## Crystals of three elements: formation energies

For 19 crystals of three elements, the formation energies were calculated in VASP 6.6.1 at the PBE level and are listed in the table. Mean atomic masses come directly from the formulas, not from the calculations.

```
crystal    structure  formation energy (eV/atom)  mean atomic mass (u)
ZrHfO4        P2_1/c                       -3.48                  55.6
Zr3HfN4        Pm-3m                       -1.76                  63.5
CuPb2O3         Immm                       -0.83                  87.7
DyNiGe          Pnma                       -0.80                  97.9
Sc2In3N5        R-3m                       -0.56                  50.4
Ni3PdSi4          Pm                       -0.49                  49.4
Ga2Pt3Sb2       C2/m                       -0.49                 138.3
Hf5Ta3Si8       Pmm2                       -0.36                 103.7
Nd5Co19B6     P6/mmm                       -0.25                  63.5
Ho2Co2Ag      P4/mbm                       -0.20                 111.1
MgRuSn4       I4/mcm                       -0.19                 100.0
V6AlSb          Pm-3                       -0.17                  56.8
TiTaRu4        F-43m                       -0.10                 105.5
Dy2MnRu         P3c1                       -0.07                 120.3
Nb3Ni20C6      Fm-3m                        0.04                  52.6
ErMn4C4     P4_2/nmc                        0.07                  48.3
Zn2InCo9        I4mm                        0.13                  64.7
Ag6AsP         P-6m2                        0.13                  94.1
TaRu3C4         Cmmm                        0.50                  66.5
```

No clear trend connects the mean atomic mass with the formation energy here.